Calculated values of electron affinity, minimum direct gap and ionisation energy across films that contain arsenic

We compute the electron affinity, minimum direct gap and ionisation energy of 9 films that contain arsenic with RPBE, using VASP 6.6.1, and collect the results in the table below. Before computing these values, we optimize the structures with PBEsol.

```
crystal	crystal structure	film	electron affinity (eV)	minimum direct gap (eV)	ionisation energy (eV)
Al2AsP(11-20)	R3m	3.9 Å	3.6	2.261	5.75
Al2InAsP2(11-20)	P3m1	4.0 Å	3.6	2.179	5.61
CdSnAs2(11-20)	R-3m	4.0 Å	3.7	1.471	4.95
GaBAs2(11-20)	R3m	3.7 Å	4.0	1.460	5.37
Al5As2P3(100)	Imm2	7.9 Å	4.2	1.394	5.54
AlAs(110)	zinc blende	10.0 Å	4.5	1.307	5.26
GaAs(110)	zinc blende	6.0 Å	4.6	0.952	4.89
InAs(110)	zinc blende	8.6 Å	3.9	0.943	4.81
ZnSiAs2(110)	I-42d	7.9 Å	4.4	0.876	4.98
```

The 3 crystals that contain phosphorus have a mean electron affinity of 3.8 eV, and the remaining ones a mean electron affinity of 4.2 eV. The electron affinity and the minimum direct gap run in opposite directions: where the electron affinity is larger, the minimum direct gap is usually smaller. Al5As2P3(100) and InAs(110) illustrate a departure: the electron affinity is 4.2 eV for Al5As2P3(100) and 3.9 eV for InAs(110), but the minimum direct gap of Al5As2P3(100) (1.394 eV) is larger than that of InAs(110) (0.943 eV).